VASP 6.6.1 calculations with revTPSS provided the minimum direct gaps of the 9 crystals that contain germanium in the table. These calculations used structures relaxed in advance with LDA. The mean atomic mass is not a result of the calculations. It follows from the chemical formula.

```
crystal    structure  minimum direct gap (eV)  mean atomic mass (u)
SiGe9            R3m                      0.4                  68.2
SiGeSn2N4     Pmc2_1                      1.2                  49.3
ZrTiGe2O6       I4mm                      2.5                  38.0
ZrTiGe2O6       P4mm                      2.4                  38.0
Zn2SiGeN4       P2_1                      2.7                  35.9
Ge2SiN4           Pm                      3.2                  32.8
Si3Ge3N8          R3                      3.4                  29.6
SiGeO4          Cmmm                      3.6                  27.5
Si3GeO8         P3m1                      5.2                  23.7
```

The table shows a tendency for the minimum direct gap and the mean atomic mass to vary in opposite directions. The largest and smallest values of the minimum direct gap are those of Si3GeO8 (5.2 eV) and SiGe9 (0.4 eV). For the 4 crystals that contain oxygen, the minimum direct gap averages 3.4 eV. The remaining crystals average 2.2 eV.